## Comparing sheets that contain tellurium by ionisation energy, minimum direct gap and electron affinity

Below you will find 8 sheets that contain tellurium. Their ionisation energy, minimum direct gap and electron affinity were calculated with PBEsol+D3(BJ), and SIESTA was the program used. These calculations start from structures that had already been relaxed with PBE+D3(BJ).

| crystal | form | ionisation energy (eV) | minimum direct gap (eV) | electron affinity (eV) |
|---|---|---|---|---|
| In8Te2Se5S | single layer | 5.9 | 1.58 | 4.298 |
| BiSbTe3 | single layer | 5.1 | 1.06 | 4.226 |
| BiSb3Te4Se2 | single layer | 5.1 | 1.04 | 4.373 |
| Sb2Te2Se | single layer | 5.0 | 0.98 | 4.256 |
| BiSbTe2Se | 2 layers | 5.1 | 0.55 | 4.567 |
| BiSbTeSe2 | 3 layers | 5.4 | 0.49 | 4.900 |
| BiSb5Te9 | 2 layers | 4.8 | 0.47 | 4.343 |
| Bi2Te2S | 3 layers | 5.1 | 0.44 | 4.666 |

As a general pattern, the minimum direct gap tends to be smaller where the electron affinity is larger. Some crystals may not follow it. Exceptions do occur, such as BiSbTe2Se compared with BiSb5Te9. With 4.567 eV against 4.343 eV, BiSbTe2Se has the larger electron affinity, but its minimum direct gap (0.55 eV) is larger than that of BiSb5Te9 (0.47 eV). The largest electron affinity belongs to BiSbTeSe2, at 4.900 eV. At the other end sits BiSbTe3, whose electron affinity of 4.226 eV is the smallest in the table.